A look at shear modulus and elastic constant C33 across crystals that contain oxygen

Below you'll find the shear modulus and elastic constant C33 of 17 crystals that contain oxygen. Everything was calculated in LAMMPS 22 Jul 2025 at the rigid-ion Morse level.

| crystal | structure | shear modulus (GPa) | C33 (GPa) |
|---|---|---|---|
| GeO2 | P4_2/mnm | 164 | 577 |
| MgZn4O5 | R-3m | 111 | 346 |
| Mg5Zn2O7 | R-3m | 104 | 321 |
| Sr3ZrTi2O9 | P4/mmm | 101 | 313 |
| Ba3ZrSn2O9 | P4/mmm | 97 | 298 |
| CaTi2ZnO6 | P4/mmm | 100 | 285 |
| Ba2CaSn3O9 | P4/mmm | 90 | 279 |
| MgCo3O4 | P4/mmm | 96 | 272 |
| Zn2SiSnO6 | R-3 | 45 | 265 |
| BaSrTiSnO6 | P4/mmm | 93 | 264 |
| Mg4ScAlO7 | P6_3/mmc | 48 | 262 |
| MnSnO3 | R3c | 90 | 259 |
| TiSiO4 | I-4m2 | 89 | 239 |
| Sc2ZnO4 | R3m | 55 | 226 |
| Mg2ZrSiO6 | R3 | 74 | 226 |
| Zn2GeO4 | I-42d | 40 | 186 |
| BaO | NiAs type | 27 | 130 |

The range of shear modulus runs from 27 GPa for BaO up to 164 GPa for GeO2. There's a general trend here: the higher the elastic constant C33, the higher the shear modulus, more or less. Zn2SiSnO6 and TiSiO4 don't follow the trend. The elastic constant C33 of Zn2SiSnO6 is 265 GPa, that of TiSiO4 239 GPa, yet Zn2SiSnO6 has the lower shear modulus: 45 GPa against 89 GPa.